# Crystals of space group P3m1 and their minimum direct gap, effective electron mass and effective hole mass

I ran r2SCAN calculations in VASP for 7 crystals of space group P3m1. The table gives their minimum direct gap, effective electron mass and effective hole mass. I took structures that had already been relaxed with PBE+D3(BJ).

```
crystal	minimum direct gap (eV)	electron mass (mₑ)	hole mass (mₑ)
AlGa2InS4	2.003	0.693	0.624
HfSeS	1.904	0.536	0.332
Mo2SeS3	1.431	0.563	0.735
Sn4Se3S5	1.250	0.354	0.603
AlGa2InTe4	1.020	0.287	0.252
GaIn3Se2S2	0.916	0.155	0.296
TiSn4SeS9	0.539	0.835	0.214
```

AlGa2InS4 comes out with the largest minimum direct gap, 2.003 eV. At the other end is TiSn4SeS9, with 0.539 eV. Crystals with a larger minimum direct gap mostly have a larger effective hole mass as well. It is a tendency, not a strict rule. Against this, AlGa2InS4 has a larger minimum direct gap than Mo2SeS3 (2.003 eV against 1.431 eV). Its effective hole mass, 0.624 mₑ, is smaller than that of Mo2SeS3, 0.735 mₑ.